### Calculated change in volume per atom, distance to the site's neighbours and maximum gap near the Fermi level of point defects in crystals that contain gallium

Listed: change in volume per atom, distance to the site's neighbours and maximum gap near the Fermi level of 10 point defects in crystals that contain gallium, computed with LDA in CP2K.

| crystal | crystal structure | defect | change in volume (%) | mean distance to neighbours (Å) | max. gap near the Fermi level (eV) |
|---|---|---|---|---|---|
| AlGaO3 | Cm | 25% Sn | 5.908 | 2.1353 | 2.3 |
| ZnGa2O4 | spinel | Pb-doped, cell of 28 atoms | 4.595 | 2.2184 | 1.5 |
| Ga2AsP | P-4m2 | 12.5% Se | 0.985 | 2.5124 | 0.9 |
| GaS | P6_3/mmc | Ge-doped, −2.25% biaxial strain in the (0001) plane, cell of 32 atoms | −0.168 | 2.3876 | 0.7 |
| Ga4Se3S | P3m1 | 6.25% Si | −0.818 | 2.3696 | 0.6 |
| AlGa4Sb5 | Cm | P-doped, cell of 30 atoms | −2.246 | 2.4005 | 0.4 |
| GaIn2P3 | P3m1 | Cd-doped, cell of 24 atoms | −0.443 | 2.4836 | 0.4 |
| AlGa5As2P4 | P3m1 | Zn-doped, cell of 36 atoms | −0.387 | 2.3556 | 0.2 |
| AlGa2In3P6 | P3m1 | 5.56% Ge | 0.441 | 2.5311 | 0.2 |
| Ga4In4Se7S | P3m1 | 25% Zn | −2.684 | 2.3767 | 0.2 |

A larger maximum gap near the Fermi level mostly goes with a larger change in volume per atom here. Compare Ga4Se3S with 6.25% Si (maximum gap near the Fermi level 0.6 eV, change in volume per atom −0.818 %) with AlGa2In3P6 with 5.56% Ge (maximum gap near the Fermi level 0.2 eV, change in volume per atom 0.441 %). Ga4Se3S with 6.25% Si has the larger maximum gap near the Fermi level, yet the smaller change in volume per atom. A mean change in volume per atom of −1.223 % is found for the 3 crystals that contain sulfur, against 1.265 % for the rest.